## Calculated surface energy and mean nearest-neighbour distance across films that contain aluminium

Calculations with PET-MAD-S 1.6 in UPET 0.3.1 supply the surface energy and mean nearest-neighbour distance of the 11 films that contain aluminium gathered in the following table.

```
crystal          crystal structure    film  surface energy (J/m²)  mean nearest-neighbour distance (Å)
AlSb(010)                       Cm   6.4 Å                  0.267                                2.637
AlInSbN(11-20)                 R3m   5.9 Å                  0.481                                2.096
AlGa4Sb5(11-20)                R3m   4.3 Å                  0.497                                2.614
AlP(10-10)                wurtzite  10.1 Å                  0.894                                2.317
MgAl(001)                    Fd-3m  10.6 Å                  0.900                                2.878
Al5As4P(100)                 I-4m2   6.0 Å                  0.907                                2.409
Al2PN(010)                      Cm   5.2 Å                  1.209                                1.948
Al4CuPt(101)                P4/mmm   6.7 Å                  1.319                                2.463
TaAl3(100)                  I4/mmm  11.5 Å                  2.197                                2.707
TaAl2Pt(010)                Pmc2_1  17.0 Å                  2.404                                2.665
ScAl2In3N6(010)               C2/m   4.7 Å                  2.572                                2.074
```

Across the table, the mean nearest-neighbour distance is largest for MgAl(001) (2.878 Å) and smallest for Al2PN(010) (1.948 Å). Across these crystals, the mean nearest-neighbour distance does not follow the surface energy in any evident way. For AlP(10-10) and MgAl(001), the surface energy is close (0.894 J/m² and 0.900 J/m²), whereas the mean nearest-neighbour distance is not (2.317 Å and 2.878 Å).